### Table of maximum atomic spin moment, change in volume per atom and distance to the site's neighbours for point defects in crystals that contain zirconium

Below are 8 point defects in crystals that contain zirconium with their maximum atomic spin moment, change in volume per atom and distance to the site's neighbours, all computed with r2SCAN using the unnamed plane-wave code.

\begin{tabular}{lrrrrr}
\hline
crystal & crystal structure & defect & max. spin moment of an atom (μB) & change in volume (\%) & mean distance to neighbours (Å) \\
\hline
ZrSe2 & P2\_1/c & 25\% Nb & 0.65 & -1.333 & 2.70 \\
ZrOs & CsCl type & 25\% Co & 1.60 & -0.877 & 2.83 \\
ZrO2 & P2\_1/c & 12.5\% Ru & 1.25 & -0.815 & 2.15 \\
ZrCdSeC & P3m1 & Ta-doped, cell of 36 atoms & 0.13 & -0.778 & 1.87 \\
ZrHf3Ti2N6 & C2/m & V-doped, cell of 24 atoms & 1.71 & 0.065 & 2.22 \\
ZrSiO4 & I4\_1/a & Ga-doped, cell of 60 atoms & 0.08 & 1.048 & 1.84 \\
Mg2ZrO4 & I-42d & 6.25\% N & 0.64 & 1.219 & 2.06 \\
ZrTiO4 & C2/m & Nb-doped, cell of 36 atoms & 0.24 & 1.315 & 1.97 \\
\hline
\end{tabular}

Sorting by change in volume per atom roughly reverses the order by distance to the site's neighbours, with smaller distances to the site's neighbours mostly among crystals of larger change in volume per atom. Not every pair fits. Although the change in volume per atom of Mg2ZrO4 with 6.25% N is larger than that of Ta-doped ZrCdSeC (1.219 %, -0.778 %), its distance to the site's neighbours, 2.06 Å, is larger than the 1.87 Å of Ta-doped ZrCdSeC.